# Calculated volume per atom and density for a set of crystals of space group P4_2/mmc

For 9 crystals of space group P4_2/mmc, the volume per atom and density given below were computed with the unnamed plane-wave code at the PBE level. Values of the mean atomic mass follow from the formula of each crystal and are not calculation results.

```
crystal	mean atomic mass (u)	volume per atom (Å³)	density (g/cm³)
I	126.90	75.23	2.801
S	32.06	35.53	1.498
Si2Br	45.36	32.98	2.284
Se	78.97	28.16	4.657
HfBr3F	87.44	26.05	5.575
YGaS	63.56	22.76	4.637
PtS2	86.40	22.58	6.354
Si	28.09	21.29	2.191
Be2Al	15.00	14.46	1.723
```

Of all entries, PtS2 shows the highest density, 6.354 g/cm³, whereas the density of S, 1.498 g/cm³, is the lowest. With some exceptions, the crystals with a higher mean atomic mass also show a higher density. A counterexample is given by I and Se. With a mean atomic mass of 126.90 u, I exceeds Se (78.97 u) in this respect, but its density, 2.801 g/cm³, is lower than the 4.657 g/cm³ found for Se. That I is less dense than Se while having heavier atoms is explained entirely by its larger volume per atom, which is 75.23 Å³ for I and 28.16 Å³ for Se.

Volumes computed with PBE tend to be somewhat larger than experimental ones, so the corresponding densities are slightly underestimated.